Here we look at 15 point defects in crystals that contain oxygen. For each one, the table gives the maximum atomic spin moment and maximum gap near the Fermi level, calculated with WC using SIESTA 5.4.2. The crystal structures themselves come from an earlier relaxation with PBEsol, a separate method.

```
crystal     crystal structure                                      defect  max. spin moment of an atom (μB)  max. gap near the Fermi level (eV)
K6MnO4                 P6_3mc                Mn vacancy, cell of 43 atoms                              4.02                               0.284
MnCuO2                    P-1                  Li-doped, cell of 32 atoms                              3.43                               0.438
SiSn3O8                  Immm  Sn vacancy (site 2 of 2), cell of 35 atoms                              0.67                               0.629
Ni2SiO4                spinel                  Ge-doped, cell of 28 atoms                              1.56                               0.677
BaSrTi2O6                 R3m  Ti vacancy (site 2 of 2), cell of 29 atoms                              0.81                               0.996
Cs6CuAuO2               P-6m2  Cs vacancy (site 2 of 2), cell of 29 atoms                              0.24                               1.520
Li2TaNbO6                  R3                Ta vacancy, cell of 39 atoms                              1.00                               1.986
AlInO3                    R32                In vacancy, cell of 39 atoms                              0.46                               2.231
CaTi4P6O24                R-3  Ti vacancy (site 1 of 2), cell of 34 atoms                              0.54                               2.286
HfSi3O8                  C2/m                                     6.25% N                              0.61                               2.491
Ba2CuBrO2                R-3m                Ba vacancy, cell of 23 atoms                              0.28                               2.598
MgO                 rock salt                  Cu-doped, cell of 32 atoms                              0.58                               3.001
CaSiSnO5                 C2/c                  Ga-doped, cell of 32 atoms                              0.22                               3.099
Ba2LaTaO6                 R-3                Ba vacancy, cell of 39 atoms                              0.19                               3.637
ScAlO3                     R3                  Ti-doped, cell of 40 atoms                              0.72                               3.725
```

- The largest maximum atomic spin moment belongs to the Mn vacancy in K6MnO4 (4.02 μB), and the smallest to the Ba vacancy in Ba2LaTaO6 (0.19 μB).
- There is a tendency here: a larger maximum gap near the Fermi level usually goes along with a smaller maximum atomic spin moment.
- The trend is not followed by Ti-doped ScAlO3 and the Cs vacancy in Cs6CuAuO2. The maximum gap near the Fermi level of Ti-doped ScAlO3 is larger (3.725 eV, against 1.520 eV for the Cs vacancy in Cs6CuAuO2), while the maximum atomic spin moment of Ti-doped ScAlO3, at 0.72 μB, is larger than the 0.24 μB of the Cs vacancy in Cs6CuAuO2.